## Calculated transverse speed of sound, longitudinal speed of sound and formation energy of crystals of space group Pm-3m that contain tellurium

For 16 crystals of space group Pm-3m that contain tellurium we give the transverse speed of sound, longitudinal speed of sound and formation energy. All values were computed with PBEsol using VASP 6.6.1.

| crystal | transverse speed of sound (km/s) | longitudinal speed of sound (km/s) | formation energy (eV/atom) |
|---|---|---|---|
| Hg3PbTe4 | 1.34 | 2.811 | −0.10 |
| BaPb3Te4 | 1.67 | 3.042 | −0.68 |
| La3PbTe4 | 1.76 | 3.463 | −1.26 |
| SrPb3Te4 | 1.76 | 3.140 | −0.70 |
| Cd3PbTe4 | 1.76 | 3.317 | −0.26 |
| Pb4TeSe3 | 1.84 | 3.264 | −0.47 |
| SrSn3Te4 | 1.97 | 3.539 | −0.62 |
| Zn3SnTe4 | 2.07 | 3.778 | −0.16 |
| Ca3SnTe4 | 2.20 | 3.853 | −1.29 |
| Sr4Te3S | 2.26 | 3.876 | −1.78 |
| Sr4Te3O | 2.28 | 3.888 | −1.65 |
| Sr4TeSe3 | 2.39 | 4.070 | −1.95 |
| Ca4Te3S | 2.61 | 4.447 | −1.71 |
| La4P3Te | 2.74 | 4.817 | −1.54 |
| Mg4Te3S | 2.84 | 4.800 | −0.90 |
| Sr4TeO3 | 2.88 | 4.822 | −1.97 |

Crystals with a higher formation energy mostly have a lower longitudinal speed of sound. The tendency does not hold for Zn3SnTe4 and SrPb3Te4. Although Zn3SnTe4 has the higher formation energy of the two (−0.16 eV/atom, −0.70 eV/atom), its longitudinal speed of sound of 3.778 km/s is higher than the 3.140 km/s of SrPb3Te4.

At −0.10 eV/atom, the formation energy of Hg3PbTe4 is the highest in the table. That of Sr4TeO3, −1.97 eV/atom, is the lowest. Crystals that contain lead (6 of them) have an average formation energy of −0.58 eV/atom, and the others one of −1.36 eV/atom. Along Mg4Te3S −0.90 eV/atom, Ca4Te3S −1.71 eV/atom, Sr4Te3S −1.78 eV/atom, where one element moves down its group, the formation energy falls throughout.